Surface energy, work function and density of states near the Fermi level, computed for films with (100) faces

CP2K calculations with PBEsol supplied the surface energy, work function and density of states near the Fermi level of the 13 films with (100) faces tabulated below.

```
crystal,crystal structure,film,surface energy (J/m²),work function (eV),DOS within 0.2 eV of the Fermi level (states/eV per atom)
PdSe2(100),Pa-3,12.6 Å,0.366,5.0,0.47
In(100),I4/mmm,13.4 Å,0.538,4.0,0.46
CsMnP(100),P4/nmm,7.6 Å,0.554,2.5,0.69
PdPtGe2(100),Pmn2_1,3.6 Å,1.004,4.9,0.40
Al2CoCu(100),Pmn2_1,4.1 Å,1.613,4.6,0.62
Ga3Co(100),P4_2/mnm,9.3 Å,1.723,4.5,0.56
LaIr2Si2(100),P4/nmm,8.4 Å,1.786,4.2,0.50
YCo2Ge2(100),I4/mmm,3.9 Å,1.808,4.1,0.98
Ti2Si3Ge(100),C2,6.3 Å,1.983,4.3,0.65
HfTiSi2(100),Pmn2_1,3.7 Å,2.211,4.3,0.69
NiIrSi2(100),Pmn2_1,6.9 Å,2.380,5.0,0.56
Nb5V2(100),C2/m,13.9 Å,2.480,4.1,1.29
Nb2C(100),Pnma,5.4 Å,3.348,3.4,0.94
```

A higher surface energy goes, on the whole, with a higher density of states near the Fermi level. LaIr2Si2(100) runs against this tendency: its surface energy of 1.786 J/m² is higher than that of CsMnP(100) (0.554 J/m²), yet its density of states near the Fermi level, 0.50 states/eV per atom, is lower than the 0.69 states/eV per atom of CsMnP(100). LaIr2Si2(100) and YCo2Ge2(100) have nearly the same surface energy, 1.786 J/m² and 1.808 J/m², but clearly different densities of states near the Fermi level, 0.50 states/eV per atom and 0.98 states/eV per atom.